### Change in volume per atom and distance to the site's neighbours across point defects in crystals that contain oxygen

Here 11 point defects in crystals that contain oxygen appear with their change in volume per atom and distance to the site's neighbours, each computed with PBEsol using VASP.

| crystal | crystal structure | defect | change in volume (%) | mean distance to neighbours (Å) |
|---|---|---|---|---|
| CdGeO3 | R-3 | 25% Sb | 7.43 | 2.6061 |
| CoNiO2 | R-3m | 25% F | 7.32 | 2.2967 |
| TaNO | P2_1/c | Se-doped, cell of 24 atoms | 6.62 | 2.4243 |
| MgZn3O4 | P3m1 | 16.7% Sn | 5.56 | 2.3095 |
| LiNbO2 | P6_3/mmc | B-doped, cell of 32 atoms | 2.42 | 2.1714 |
| W3MoO12 | P4 | 4.17% F | 2.41 | 2.0388 |
| TiSiO4 | Cmmm | B-doped, cell of 24 atoms | 2.02 | 2.0262 |
| Li2ZnGeO4 | Pc | 12.5% N | 1.46 | 1.9795 |
| Sr2CuTeO6 | I4/m | 16.7% N | 1.40 | 1.8403 |
| InFe3O6 | R3 | Mn-doped, cell of 40 atoms | -0.24 | 1.9211 |
| Ag5Pb2O6 | P-31m | Cu-doped, cell of 26 atoms | -1.66 | 1.9541 |

The table shows a tendency for the distance to the site's neighbours to increase with the change in volume per atom. Sr2CuTeO6 with 16.7% N and Cu-doped Ag5Pb2O6 go against this tendency: Sr2CuTeO6 with 16.7% N has the larger change in volume per atom (1.40 % against -1.66 %), yet its distance to the site's neighbours is smaller (1.8403 Å against 1.9541 Å). Cu-doped Ag5Pb2O6 shows the smallest change in volume per atom, -1.66 %, and CdGeO3 with 25% Sb the largest, 7.43 %.